### Refractive index at 193 nm and volume per atom in crystals that contain niobium

The table lists refractive index at 193 nm and volume per atom for 10 crystals that contain niobium. All values were calculated with r2SCAN in VASP.

| crystal | structure | refractive index at 193 nm | volume per atom (Å³) |
|---|---|---|---|
| NbPbO3 | cubic perovskite | 2.04 | 13.4 |
| CaNbVO6 | P-1 | 2.00 | 13.0 |
| NbTlF8 | Amm2 | 1.95 | 13.5 |
| Zr2TiNbN2 | Amm2 | 1.84 | 14.5 |
| AgNbO3 | P4mm | 1.83 | 12.5 |
| Li3NbO4 | I-43m | 1.72 | 9.2 |
| NbPt | CsCl type | 1.68 | 16.9 |
| Ti3NbAl12 | Im-3m | 1.40 | 15.5 |
| K2TaNbO6 | R3m | 1.36 | 12.9 |
| NaNbO3 | P4mm | 1.08 | 12.4 |

In this table, refractive index at 193 nm and volume per atom show no clear relation.